## Table of formation energy and lattice parameter a for crystals with the cubic Laves structure

I calculated the formation energy and lattice parameter a of 13 crystals with the cubic Laves structure with SevenNet-0, using SevenNet, and the values are collected in the table below.

| crystal | formation energy (eV/atom) | a (Å) |
|---|---|---|
| HfFe2 | -0.418 | 6.9998 |
| TaCo2 | -0.245 | 6.7320 |
| HfNi2 | -0.490 | 6.9123 |
| YPt2 | -1.097 | 7.7058 |
| NbCo2 | -0.176 | 6.7515 |
| GdMg2 | -0.101 | 8.5902 |
| LuFe2 | -0.246 | 7.1605 |
| SrPt2 | -0.863 | 7.8954 |
| TaRu2 | -0.154 | 7.2004 |
| GdNi2 | -0.404 | 7.1946 |
| KZn2 | 0.054 | 8.3005 |
| CaPt2 | -0.941 | 7.7302 |
| TaFe2 | -0.263 | 6.7864 |

I can't find any clear relation between formation energy and lattice parameter a in this table.